For 9 crystals that contain iridium I calculated the density and mean nearest-neighbour distance with WC, running the calculations in GPAW. The table lists the results. The mean atomic mass is not a result of the calculations. It follows directly from each formula.

| crystal | structure | mean atomic mass (u) | density (g/cm³) | mean nearest-neighbour distance (Å) |
|---|---|---|---|---|
| CaIr2 | cubic Laves | 141.5 | 13.36 | 2.80 |
| IrSi | P2_13 | 110.2 | 13.75 | 2.47 |
| GaIr | CsCl type | 131.0 | 15.60 | 2.63 |
| HfTlIrRu | F-43m | 169.0 | 16.64 | 2.80 |
| Al2Ir | P4/mmm | 82.1 | 8.03 | 2.55 |
| IrO2 | rutile | 74.7 | 11.81 | 1.95 |
| LaIr2 | cubic Laves | 174.5 | 15.48 | 2.86 |
| TiCu4Ir | F-43m | 82.4 | 10.99 | 2.50 |
| SrIr2 | cubic Laves | 157.4 | 13.95 | 2.86 |

On the whole, a higher mean atomic mass goes with a larger mean nearest-neighbour distance in this table. Compare IrSi with Al2Ir. With 110.2 u against 82.1 u, IrSi has a higher mean atomic mass, yet its mean nearest-neighbour distance of 2.47 Å is smaller than the 2.55 Å of Al2Ir.